## Computed degree of spin polarisation near the Fermi level and shear modulus across a set of crystals that contain iron

The table below lists the degree of spin polarisation near the Fermi level and shear modulus of 13 crystals that contain iron, all calculated with PBE in VASP 6.6.1.

<table>
<tr><th>crystal</th><th>structure</th><th>degree of spin polarisation (%)</th><th>shear modulus (GPa)</th></tr>
<tr><td>AlFe2Mo</td><td>Heusler</td><td>85.0</td><td>62.1</td></tr>
<tr><td>FeCu3</td><td>Cu3Au type</td><td>84.4</td><td>26.6</td></tr>
<tr><td>FeNi3</td><td>Cu3Au type</td><td>60.8</td><td>96.5</td></tr>
<tr><td>FeNi2</td><td>I4/mmm</td><td>58.7</td><td>87.0</td></tr>
<tr><td>Fe2CoAg</td><td>Pmmm</td><td>57.9</td><td>42.9</td></tr>
<tr><td>InFe3</td><td>Cu3Au type</td><td>56.8</td><td>56.6</td></tr>
<tr><td>FeRu2Bi</td><td>Heusler</td><td>55.1</td><td>58.9</td></tr>
<tr><td>Fe2CoAu</td><td>Pmmm</td><td>51.8</td><td>50.0</td></tr>
<tr><td>InFeO3</td><td>cubic perovskite</td><td>50.2</td><td>65.1</td></tr>
<tr><td>Fe3Sn</td><td>Fm-3m</td><td>45.3</td><td>38.8</td></tr>
<tr><td>FePt</td><td>P4/mmm</td><td>41.5</td><td>93.9</td></tr>
<tr><td>TaFe3</td><td>Fm-3m</td><td>11.3</td><td>83.7</td></tr>
<tr><td>Mn6FePd</td><td>Pm-3</td><td>10.3</td><td>77.4</td></tr>
</table>

At the upper end of the range of shear modulus lies FeNi3 with 96.5 GPa, and at the lower end FeCu3 with 26.6 GPa. Comparing the shear modulus with the degree of spin polarisation near the Fermi level across the table reveals no systematic trend.